We calculated the effective electron mass and band gap of 15 crystals of three elements with PBEsol+D3 in GPAW, and the results are listed below. The crystal structures had been relaxed beforehand with r2SCAN+D3(BJ).

```
crystal,structure,electron mass (mₑ),band gap (eV)
AlGeTe3,P-31m,0.10,0.979
Cd2I3Cl,R-3m,0.56,2.095
H16C11S2,P-1,3.28,1.700
H16C11O2,P-1,1.09,2.855
BiSeBr,Pnma,0.30,1.498
BiTeBr,Pnma,0.25,1.124
BiBrO,Pnma,0.56,2.551
BiSBr,Pnma,0.39,1.872
BiTeI,P6_3mc,0.32,1.179
ZnSiSe3,R-3,0.09,0.746
Cd3Br4Cl2,P-1,0.29,2.745
Hg2SeS,P2_1/m,0.35,1.073
Ga4Se3S,P3m1,0.16,0.888
AlSnTe3,P-31m,0.08,0.390
In4SeS3,P1,0.28,1.108
```

On the whole, crystals with a larger effective electron mass also have a larger band gap, though not every pair follows this. H16C11S2 goes against this: its effective electron mass is larger than that of Cd3Br4Cl2 (3.28 mₑ against 0.29 mₑ), yet its band gap is smaller (1.700 eV against 2.745 eV). Of all the crystals in the table, H16C11S2 has the largest effective electron mass at 3.28 mₑ, while AlSnTe3 has the smallest effective electron mass at 0.08 mₑ. BiSBr 0.39 mₑ, BiSeBr 0.30 mₑ, BiTeBr 0.25 mₑ: along this series, where one element moves down its group, the effective electron mass falls at every step.